For 7 crystals of four elements, the density of states near the Fermi level and maximum atomic spin moment were calculated with optB88-vdW using SIESTA 5.4.2, and the results are given in the table. The geometries used here had been obtained beforehand by relaxation with LDA.

```
crystal      structure  DOS within 0.2 eV of the Fermi level (states/eV per atom)  max. spin moment of an atom (μB)
Fe2CoNi2Pd3       Pmmm                                                      0.611                               3.0
BaMn2BiSb         P3m1                                                      0.313                               3.7
Fe2Ni2Pd3Ir       Pmmm                                                      0.933                               3.1
MnFe2Ni2Pd3       Pmmm                                                      0.908                               2.8
MgMn2BiSb         P3m1                                                      0.989                               1.4
LaMn2BiSb         P3m1                                                      0.614                               3.6
Fe2Ni2Pd3Rh       Pmmm                                                      0.764                               3.1
```

In most cases, the maximum atomic spin moment is smaller where the density of states near the Fermi level is higher. Counter to the trend, Fe2Ni2Pd3Ir shows a maximum atomic spin moment of 3.1 μB, which is larger than the 3.0 μB found for Fe2CoNi2Pd3, even though Fe2Ni2Pd3Ir has the higher density of states near the Fermi level (0.933 states/eV per atom against 0.611 states/eV per atom).